# Films that contain selenium and their band gap and electron affinity

This table covers 11 films that contain selenium. Their band gap and electron affinity were calculated with HSE06 using VASP 6.6.1. Relaxed structures served as input, obtained beforehand with PBEsol.

```
crystal            crystal structure                     film  band gap (eV)  electron affinity (eV)
Ti2SeO3(001)                       –   9 Å, Se at the surface          2.725                    4.54
GaAgSe2(110)                   I-42d                    6.3 Å          2.151                    4.22
MgZnSe2(10-10)                P6_3mc                   10.6 Å          2.498                    4.18
CdHgSeS(11-20)                   R3m                    6.4 Å          2.061                    4.03
SnPb2Te2Se(10-10)              P-3m1                   11.5 Å          0.672                    3.96
Cd3TeSe2(10-10)                    –  11 Å, Te at the surface          1.575                    3.95
Pb4TeSe2S(110)                  P4mm                   15.4 Å          0.872                    3.71
BaTiSe3(11-20)                  P3m1                    6.8 Å          2.064                    3.40
SnPb2Se3(11-20)                P-3m1                    4.3 Å          1.823                    3.17
SnPb4Se5(100)                 I4/mmm                    4.3 Å          1.898                    3.08
Mg5SeS4(11-20)                   R3m                    8.1 Å          4.050                    2.90
```

Between SnPb2Te2Se(10-10), at 0.672 eV, and Mg5SeS4(11-20), at 4.050 eV, lie all other band gaps of the table. In this set, the electron affinity does not follow the band gap in any recognizable way. A mean band gap of 1.040 eV holds for the 3 crystals that contain tellurium. For the remaining crystals it is 2.409 eV.